# Calculated minimum optical phonon frequency and formation energy across crystals of three elements

For 11 crystals of three elements, we calculated minimum optical phonon frequency and formation energy with PBEsol as implemented in VASP 6.6.1, and the results are collected below.

```json
[
  {"crystal": "HfGeO4 (P4/nbm)", "min. optical phonon at Γ (cm⁻¹)": 125, "formation energy (eV/atom)": -2.711},
  {"crystal": "Mg5Zn2O7 (R-3m)", "min. optical phonon at Γ (cm⁻¹)": 79, "formation energy (eV/atom)": -2.414},
  {"crystal": "TiSi5N8 (F-43m)", "min. optical phonon at Γ (cm⁻¹)": 286, "formation energy (eV/atom)": -1.154},
  {"crystal": "Zn3Se2S (I-4m2)", "min. optical phonon at Γ (cm⁻¹)": 61, "formation energy (eV/atom)": -0.707},
  {"crystal": "MgHgSe2 (P3m1)", "min. optical phonon at Γ (cm⁻¹)": 32, "formation energy (eV/atom)": -0.694},
  {"crystal": "TaAl3Ru2 (P4mm)", "min. optical phonon at Γ (cm⁻¹)": 116, "formation energy (eV/atom)": -0.535},
  {"crystal": "CrMoN2 (P4/mmm)", "min. optical phonon at Γ (cm⁻¹)": -237, "formation energy (eV/atom)": -0.393},
  {"crystal": "Cu2PdSn (Heusler)", "min. optical phonon at Γ (cm⁻¹)": 124, "formation energy (eV/atom)": -0.163},
  {"crystal": "Al3SbAs4 (P-43m)", "min. optical phonon at Γ (cm⁻¹)": 33, "formation energy (eV/atom)": -0.144},
  {"crystal": "FeCoPt2 (Pmmm)", "min. optical phonon at Γ (cm⁻¹)": 86, "formation energy (eV/atom)": -0.140},
  {"crystal": "GaCuPt (half-Heusler)", "min. optical phonon at Γ (cm⁻¹)": 121, "formation energy (eV/atom)": -0.104}
]
```

At one end of the formation energy range we find GaCuPt with −0.104 eV/atom, and at the other end HfGeO4 with −2.711 eV/atom. For these crystals, the formation energy does not follow the minimum optical phonon frequency in any consistent way. Compare HfGeO4 and Cu2PdSn: almost equal in minimum optical phonon frequency (125 cm⁻¹ against 124 cm⁻¹), but well apart in formation energy (−2.711 eV/atom against −0.163 eV/atom). A quick reading tip for the table: negative entries are imaginary frequencies, and any imaginary frequency tells us this form of the structure is not stable.